A table of lattice parameter a and density for crystals of space group P6_3/mmc that contain selenium

Collected here are the lattice parameter a and density of 8 crystals of space group P6_3/mmc that contain selenium, as obtained from LDA calculations in GPAW.

```json
[
  {"crystal": "TaSe2", "a (Å)": 3.39, "density (g/cm³)": 8.99},
  {"crystal": "HgSe", "a (Å)": 4.54, "density (g/cm³)": 8.64},
  {"crystal": "NbSe2", "a (Å)": 3.39, "density (g/cm³)": 6.96},
  {"crystal": "ZnSe2", "a (Å)": 3.59, "density (g/cm³)": 6.40},
  {"crystal": "CuSe", "a (Å)": 3.92, "density (g/cm³)": 6.28},
  {"crystal": "VSe2", "a (Å)": 3.25, "density (g/cm³)": 6.25},
  {"crystal": "GaInSe3", "a (Å)": 4.15, "density (g/cm³)": 5.84},
  {"crystal": "SiSe2", "a (Å)": 3.45, "density (g/cm³)": 5.33}
]
```

Judging from these values, lattice parameter a and density are not related in any evident manner. HgSe has the largest lattice parameter a in the table, 4.54 Å, and VSe2 the smallest lattice parameter a, 3.25 Å.